# Barium-doped crystals: change in volume per atom and distance to the site's neighbours

Below you'll find 8 barium-doped crystals with their change in volume per atom and distance to the site's neighbours. These are calculated values. The method was PET-OMat-S, run in UPET 0.3.1.

```
crystal,crystal structure,defect,change in volume (%),mean distance to neighbours (Å)
CaH2,Pnma,"Ba-doped, cell of 24 atoms",7.1,2.6153
SrCl2,fluorite,"Ba-doped, cell of 24 atoms",2.1,3.1525
K2LiAgS2,P-4m2,"Ba-doped, cell of 24 atoms",1.9,3.2882
LaPt5,P6/mmm,"Ba-doped, cell of 36 atoms",0.7,3.4329
K4CdAs2,R-3m,"Ba-doped, cell of 28 atoms",-0.1,3.7947
CsF,rock salt,"Ba-doped, cell of 32 atoms",-0.5,2.6595
Cs,hcp,"Ba-doped, cell of 36 atoms",-1.7,5.3076
Cs2MnTe2,C2/c,"Ba-doped, cell of 30 atoms",-2.6,3.8974
```

Crystals with a larger distance to the site's neighbours mostly have a smaller change in volume per atom. It is a tendency, not a strict rule. Ba-doped K2LiAgS2 and Ba-doped CsF go against this. Ba-doped K2LiAgS2 has the larger distance to the site's neighbours, 3.2882 Å against 2.6595 Å. Yet its change in volume per atom is larger, 1.9 % against -0.5 %.

With 2.6153 Å and 2.6595 Å, Ba-doped CaH2 and Ba-doped CsF are close in distance to the site's neighbours. In change in volume per atom they are not, at 7.1 % against -0.5 %. For distance to the site's neighbours, Ba-doped Cs is at the top with 5.3076 Å. Ba-doped CaH2 is at the bottom with 2.6153 Å.